## Change in volume per atom and distance to the site's neighbours for a set of gallium-doped crystals

The following table contains the change in volume per atom and distance to the site's neighbours of 10 gallium-doped crystals. All values are calculated, using r2SCAN in the unnamed plane-wave code.

```
crystal    crystal structure                      defect  change in volume (%)  mean distance to neighbours (Å)
ZrB2                  P6/mmm  Ga-doped, cell of 24 atoms                 4.383                            2.011
CoSi2               fluorite  Ga-doped, cell of 24 atoms                 3.260                            2.492
C                   P6_3/mmc  Ga-doped, cell of 72 atoms                 2.639                            1.797
MgZnCdTe3               P3m1  Ga-doped, cell of 24 atoms                 1.591                            2.821
MgZnO2                  R-3m  Ga-doped, cell of 32 atoms                 1.552                            2.064
LaPt3Si                 P4mm  Ga-doped, cell of 30 atoms                 0.612                            2.465
Au5Sn                    R32  Ga-doped, cell of 24 atoms                 0.057                            2.942
Al2CoO4               spinel  Ga-doped, cell of 56 atoms                 0.042                            1.866
ZnHgS2                P6_3mc  Ga-doped, cell of 32 atoms                −0.418                            2.321
PbO2                    Pa-3  Ga-doped, cell of 24 atoms                −3.280                            2.040
```

Within this set, the change in volume per atom shows no evident dependence on the distance to the site's neighbours. For Ga-doped ZrB2 and Ga-doped PbO2 the distance to the site's neighbours is 2.011 Å and 2.040 Å, nearly equal, whereas the change in volume per atom is clearly different, 4.383 % and −3.280 %. For the 3 entries that contain oxygen, the distance to the site's neighbours averages 1.990 Å. The remaining entries average 2.407 Å. Ga-doped Au5Sn shows the largest distance to the site's neighbours, 2.942 Å, whereas Ga-doped C shows the smallest, 1.797 Å.